Calculated minimum optical phonon frequency, formation energy and maximum zone-centre phonon frequency without LO shift of crystals that contain gallium

Listed below are 7 crystals that contain gallium together with their minimum optical phonon frequency, formation energy and maximum zone-centre phonon frequency without LO shift. These values were obtained from calculations with PBEsol performed in CP2K.

| crystal | min. optical phonon at Γ (cm⁻¹) | formation energy (eV/atom) | max. phonon at Γ, no LO shift (cm⁻¹) |
|---|---|---|---|
| GaB2PN2 (I-4m2) | 140.76 | -0.39 | 923.28 |
| GaBAsP (R3m) | 106.44 | -0.11 | 712.45 |
| Y2ScGaN4 (R-3m) | 93.89 | -1.48 | 597.60 |
| Ga4SbAs5 (I-4) | 60.79 | -0.10 | 248.34 |
| ScGa2InSe6 (P-3m1) | 19.28 | -0.71 | 248.29 |
| Al2GaInSb4 (P-42m) | -114.84 | -0.09 | 310.79 |
| YGaO3 (R-3c) | -122.77 | -2.73 | 702.84 |

The formation energy ranged from -2.73 eV/atom for YGaO3 to -0.09 eV/atom for Al2GaInSb4. The maximum zone-centre phonon frequency without LO shift did not follow the formation energy in any recognizable way among these crystals.

Imaginary phonon frequencies were recorded in the table as negative values, and they indicated that the structure could not be stable in this form.